Listed below are the Fermi velocities of 6 crystals that contain nickel, as obtained from calculations at the TPSS level with Quantum ESPRESSO 7.5. All structures were first relaxed using PBEsol, and the present calculations were performed on these relaxed structures. The mean atomic mass is determined by the formula of each crystal and is therefore independent of the calculations.

```
crystal  structure  mean Fermi velocity (×10⁵ m/s)  mean atomic mass (u)
TiNiSi2     P4/mmm                             4.3                    41
NiS      NiAs type                             3.6                    45
VNi2          Immm                             3.5                    56
FeNi        P4/mmm                             5.2                    57
HfNi2       I4/mmm                             3.4                    99
Ni2Pt        P-3m1                             3.0                   104
```

An inverse relation between mean atomic mass and Fermi velocity is apparent. Crystals whose mean atomic mass is higher generally have a lower Fermi velocity, though not in every case. One departure from the trend concerns FeNi and NiS. With 57 u against 45 u, FeNi has the higher mean atomic mass, but its Fermi velocity (5.2 ×10⁵ m/s) is higher than that of NiS (3.6 ×10⁵ m/s). With mean atomic mass values of 56 u and 57 u, VNi2 and FeNi are almost indistinguishable in this respect, whereas their Fermi velocity values, 3.5 ×10⁵ m/s and 5.2 ×10⁵ m/s, are clearly distinct. Among the crystals in the table, FeNi has the highest Fermi velocity, at 5.2 ×10⁵ m/s, and Ni2Pt has the lowest Fermi velocity, at 3.0 ×10⁵ m/s.